# Calculated density, volume per atom and formation energy for crystals that contain aluminium

The table lists density, volume per atom and formation energy for 14 crystals that contain aluminium, calculated with PBE in SIESTA 5.4.2. The mean atomic mass column comes from the formula alone.

```
crystal,mean atomic mass (u),density (g/cm³),volume per atom (Å³),formation energy (eV/atom)
AlGa2In3Sb6 (P3m1),103,5.098,33.698,-0.12
AlGaSbAs (Pmm2),73,4.474,27.222,-0.27
Al3Ga4Sb3As4 (R3m),73,4.554,26.688,-0.29
AlIn3As2P2 (Pm),73,4.553,26.586,-0.31
Al2Ga5As5P2 (R3m),60,4.266,23.333,-0.42
Al5SbP4 (Imm2),38,2.778,22.748,-0.52
YAl2Si2 (P-3m1),40,3.272,20.203,-0.40
Ti3Al4 (C2/m),36,3.637,16.404,-0.27
TiAl6W (P4/mmm),49,5.273,15.493,-0.28
Y3AlGa2N6 (Cm),43,4.862,14.719,-1.22
TiAl2Ni (I4/mmm),40,4.683,14.230,-0.32
AlIn2N3 (Cmc2_1),50,5.810,14.225,-0.47
Ti4AlSiC2 (Pm),34,4.154,13.521,-0.65
Sc3AlN4 (Pm-3m),27,4.141,10.921,-1.89
```

Of all entries, AlGa2In3Sb6 has the largest volume per atom and Sc3AlN4 the smallest volume per atom, at 33.698 Å³ and 10.921 Å³. In most cases a crystal with a larger volume per atom also has a higher mean atomic mass. Al5SbP4 is an exception: its volume per atom is larger than that of AlIn2N3 (22.748 Å³ against 14.225 Å³), yet its mean atomic mass is lower (38 u against 50 u). The mean volume per atom is 27.589 Å³ among the 4 crystals that contain antimony and 16.963 Å³ among the others.